**Calculated minimum direct gaps for crystals that contain phosphorus**

This table holds calculated values of minimum direct gaps for 15 crystals that contain phosphorus. The calculations used G0W0@PBE and were run in VASP 6.6.1. All crystals entered the calculations in structures previously relaxed with LDA. The mean atomic mass column is computed from the chemical formula alone.

```
crystal,structure,minimum direct gap (eV),mean atomic mass (u)
In3AsP2,Imm2,1.0,80.22
In3AsP2,I-4m2,0.9,80.22
In4AsP3,Pmm2,1.0,78.39
InP,zinc blende,1.4,72.90
InP,wurtzite,1.4,72.90
Ga3AsP2,I-4m2,2.1,57.67
Ga4AsP3,Amm2,2.1,55.84
GaP,wurtzite,2.2,50.35
AlGa3P4,P-43m,2.1,45.01
Al3As2P,I-4m2,2.5,43.63
Al2InP3,I-4m2,2.5,43.62
Al3AsP2,I-4m2,2.6,36.30
AlP,zinc blende,4.4,28.98
AlP,wurtzite,3.4,28.98
BP,zinc blende,4.4,20.89
```

Along AlP (wurtzite) 3.4 eV, GaP 2.2 eV, InP (wurtzite) 1.4 eV, where a single element moves down its group, the minimum direct gap falls steadily. As the minimum direct gap grows, the mean atomic mass tends to fall, though not in every case.

GaP and AlGa3P4 go against this tendency. GaP has the larger minimum direct gap (2.2 eV against 2.1 eV), yet its mean atomic mass, 50.35 u, is higher than that of AlGa3P4, 45.01 u. Averaged over the 6 crystals that contain indium, the minimum direct gap is 1.4 eV. The remaining crystals average 2.9 eV.